### Aluminium-doped crystals compared by substitution energy and density of states near the Fermi level

VASP calculations at the r2SCAN level gave the substitution energy and density of states near the Fermi level of 11 aluminium-doped crystals shown in the table.

| crystal | crystal structure | defect | substitution energy (eV) | DOS within 0.4 eV of the Fermi level (states/eV per atom) |
|---|---|---|---|---|
| TaSn2 | I4/mcm | Al-doped, cell of 24 atoms | 0.050 | 0.459 |
| CdO | rock salt | Al-doped, cell of 32 atoms | −3.547 | 0.040 |
| Y5Si3 | P6_3/mcm | Al-doped, cell of 32 atoms | 1.235 | 0.577 |
| Si4GeC | P3m1 | Al-doped, cell of 24 atoms | 0.092 | 0.104 |
| CrO2 | P4_2/mnm | Al-doped, cell of 24 atoms | −1.534 | 0.281 |
| Hf2SnC | P6_3/mmc | Al-doped, cell of 32 atoms | 0.019 | 0.328 |
| FeCo2Si | Heusler | Al-doped, cell of 32 atoms | 1.829 | 0.463 |
| Hf5Ge3 | P6_3/mcm | Al-doped, cell of 32 atoms | 0.864 | 0.457 |
| WSiC2 | P3m1 | Al-doped, cell of 48 atoms | −0.057 | 0.321 |
| MgCuSn | half-Heusler | Al-doped, cell of 24 atoms | 0.328 | 0.301 |
| Ca3Rh4Sn13 | Pm-3n | Al-doped, cell of 40 atoms | 0.321 | 0.364 |

A higher density of states near the Fermi level usually goes together with a higher substitution energy in this table. Al-doped TaSn2 has a higher density of states near the Fermi level than Al-doped MgCuSn (0.459 states/eV per atom against 0.301 states/eV per atom), but its substitution energy is lower (0.050 eV against 0.328 eV). With 0.577 states/eV per atom, Al-doped Y5Si3 has the highest density of states near the Fermi level in the table, while Al-doped CdO has the lowest, 0.040 states/eV per atom.

The defect energies refer to neutral defects, with atoms exchanged with the pure elements.